Exercise: comparing formation energy, mean nearest-neighbour distance, maximum zone-centre phonon frequency without LO shift and density across crystals of space group Pmm2

For this exercise, 9 crystals of space group Pmm2 were calculated with SevenNet-0 in SevenNet, and the table gives their formation energy, mean nearest-neighbour distance, maximum zone-centre phonon frequency without LO shift and density.

```
crystal       formation energy (eV/atom)  mean nearest-neighbour distance (Å)  max. phonon at Γ, no LO shift (cm⁻¹)  density (g/cm³)
Mg2ScTaO6                        −2.7245                               1.9202                                 831.9            4.039
SrZr2PbO6                        −2.8452                               2.1505                                 768.0            6.332
Ba2NbBiO6                        −2.3997                               2.1487                                 727.8            6.095
TaW3N4                           −0.3905                               2.1448                                 512.1           15.607
TiSnPb2Se6                       −0.5763                               2.6034                                 382.4            5.822
La2Ga2SbAsP2                     −0.5035                               2.5793                                 290.8            4.581
CoRu11                            0.0388                               2.5726                                 248.9           11.754
TiNbCo2                          −0.2395                               2.5476                                 201.6            7.727
GaAg6Bi                           0.0698                               2.9111                                 149.4            9.654
```

- Looking down the density column, the largest value belongs to TaW3N4 (15.607 g/cm³) and the smallest to Mg2ScTaO6 (4.039 g/cm³).
- If we order the crystals by density, the formation energy mostly increases along the list as well.
- Not every pair follows this. Although SrZr2PbO6 has a higher density than La2Ga2SbAsP2 (6.332 g/cm³ against 4.581 g/cm³), its formation energy is lower (−2.8452 eV/atom against −0.5035 eV/atom).
- We see the same departure from the trend for TaW3N4 and GaAg6Bi. Although TaW3N4 has a higher density than GaAg6Bi (15.607 g/cm³ versus 9.654 g/cm³), its formation energy (−0.3905 eV/atom) is lower than that of GaAg6Bi (0.0698 eV/atom).